## Calculated maximum shift of a host atom and defect formation energy for point defects in crystals that contain gallium

The table lists maximum shift of a host atom and defect formation energy for 6 point defects in crystals that contain gallium. All values were calculated with PET-OMat-S in UPET 0.3.1.

```
crystal,crystal structure,defect,max. shift of a host atom (Å),defect formation energy (eV)
Al2GaN3,P3m1,"Al vacancy (site 2 of 2), cell of 23 atoms",0.24,8.7
AlGa2As2P,P3m1,"Cu interstitial, cell of 25 atoms",0.07,1.5
GaP,C2/m,"P interstitial, −1% biaxial strain in the (11-20) plane, cell of 37 atoms",1.45,3.5
GaAlAs2,Cm,"Ga interstitial, cell of 25 atoms",0.15,2.5
AlGa2SbAs2,Cm,"As-on-Al antisite (site 1 of 2), cell of 36 atoms",0.16,1.8
GaIn2P3,I-4m2,"Ga-on-In antisite, −1% biaxial strain in the (001) plane, cell of 30 atoms",0.15,-0.4
```

As a rule, the defect formation energy is higher in crystals whose maximum shift of a host atom is larger. Compare the P interstitial in GaP with the Al vacancy in Al2GaN3. The maximum shift of a host atom is 1.45 Å for the P interstitial in GaP and 0.24 Å for the Al vacancy in Al2GaN3, so it is larger for the P interstitial in GaP. The defect formation energy is 3.5 eV for the P interstitial in GaP and 8.7 eV for the Al vacancy in Al2GaN3, which is lower for the P interstitial in GaP. Of the crystals in the table, 3 contain phosphorus. Their mean defect formation energy is 1.5 eV. For the rest the mean is 4.3 eV. The highest defect formation energy in the table is that of the Al vacancy in Al2GaN3, 8.7 eV. The lowest is that of the Ga-on-In antisite in GaIn2P3, −0.4 eV.

All defects are treated as neutral. The defect energies assume that atoms are exchanged with the pure elements.